Below are 6 crystals of space group P6_3/mmc that contain germanium with their volume per atom and density. Each value was calculated in VASP 6.6.1 with PBEsol.

```
crystal  volume per atom (Å³)  density (g/cm³)
SiGe                    20.64             4.05
Ti2GeC                  13.01             5.76
Fe2Ge                   11.70             8.72
Ge2Sn                   21.05             6.94
Ti3GeC2                 11.99             5.55
GeSn2                   23.54             7.29
```

The highest density belongs to Fe2Ge (8.72 g/cm³). The lowest density belongs to SiGe (4.05 g/cm³). Knowing the volume per atom of a crystal here does not help predict its density.

The density follows from two numbers: the mean atomic mass and the volume per atom. Divide the mass in u by the volume in Å³. Then multiply by 1.6605 to get g/cm³. SiGe and Ge2Sn are close in volume per atom, with 20.64 Å³ and 21.05 Å³. Still, their values of density are far apart, 4.05 g/cm³ and 6.94 g/cm³.